**Ionisation energy, minimum direct gap and electron affinity of films that contain gallium**

The table lists ionisation energy, minimum direct gap and electron affinity for 10 films that contain gallium. All values were calculated with rSCAN in VASP. These calculations used structures already relaxed with PBEsol.

```
crystal              crystal structure                     film  ionisation energy (eV)  minimum direct gap (eV)  electron affinity (eV)
AlGaSbAs(11-20)                    R3m                   10.5 Å                     5.1                      0.9                     4.3
Ga3In2P5(11-20)                    R3m                    5.9 Å                     5.6                      0.9                     4.9
Ga3Sb2As(100)                    I-4m2                    4.2 Å                     5.0                      1.0                     4.1
GaInN2(11-20)                        –   8 Å, In at the surface                     5.6                      1.0                     4.6
GaAlSb2(11-20)                     R3m                   13.0 Å                     4.9                      1.1                     4.1
Al2Ga5In3N10(11-20)                  –   8 Å, Al at the surface                     5.8                      1.4                     4.4
Sc2Ga5In3N10(11-20)                  –   8 Å, Sc at the surface                     4.6                      1.7                     2.8
Ga5In3Bi2N10(11-20)                  –   8 Å, Bi at the surface                     4.9                      1.8                     3.2
GaAlN2(110)                     P4/mmm                    8.3 Å                     4.5                      2.2                     3.1
Al5Ga2N7(110)                        –  11 Å, Ga at the surface                     6.3                      3.0                     3.4
```

Mean minimum direct gap: 1.9 eV for the 6 crystals that contain nitrogen, 1.0 eV for the others. The table shows a tendency: a larger electron affinity goes mostly with a smaller minimum direct gap. Al5Ga2N7(110) and Sc2Ga5In3N10(11-20) go against this. Al5Ga2N7(110) has the larger electron affinity (3.4 eV against 2.8 eV), yet its minimum direct gap is larger: 3.0 eV against 1.7 eV.